Computed densities of states near the Fermi level for a set of crystals of four elements

For 10 crystals of four elements we collect here the densities of states near the Fermi level, obtained from calculations with PBE in ABINIT. All structures were first relaxed with PBE+D3(BJ) and then used as they were. The mean atomic mass column needs no calculation, since it is fixed by the formula of each crystal.

| crystal | structure | mean atomic mass (u) | DOS within 0.2 eV of the Fermi level (states/eV per atom) |
|---|---|---|---|
| AlB3P2N2 | P3m1 | 18.67 | 0.16 |
| GaB3P2N2 | P3m1 | 24.01 | 0.18 |
| AlAgNCl | R3m | 46.08 | 0.44 |
| ScNbPS2 | R3m | 46.59 | 0.45 |
| InAgCl2F2 | P4mm | 55.26 | 0.19 |
| AlAgSeO | Pmm2 | 57.46 | 0.13 |
| AlAuNCl | R3m | 68.35 | 0.53 |
| TaWSe2S2 | P-6m2 | 97.81 | 0.45 |
| VPtTe2Se2 | P2/m | 109.86 | 0.46 |
| TaPtTe2Se2 | P2/m | 131.53 | 0.60 |

The density of states near the Fermi level spans a range from 0.13 states/eV per atom for AlAgSeO to 0.60 states/eV per atom for TaPtTe2Se2. There is a general tendency for the density of states near the Fermi level to be higher where the mean atomic mass is higher. One exception is AlAgSeO: its mean atomic mass of 57.46 u is higher than that of AlAgNCl (46.08 u), but its density of states near the Fermi level, 0.13 states/eV per atom, is lower than the 0.44 states/eV per atom of AlAgNCl. A useful split is between the 3 crystals that contain silver and the others. The mean density of states near the Fermi level is 0.25 states/eV per atom for the former and 0.40 states/eV per atom for the latter.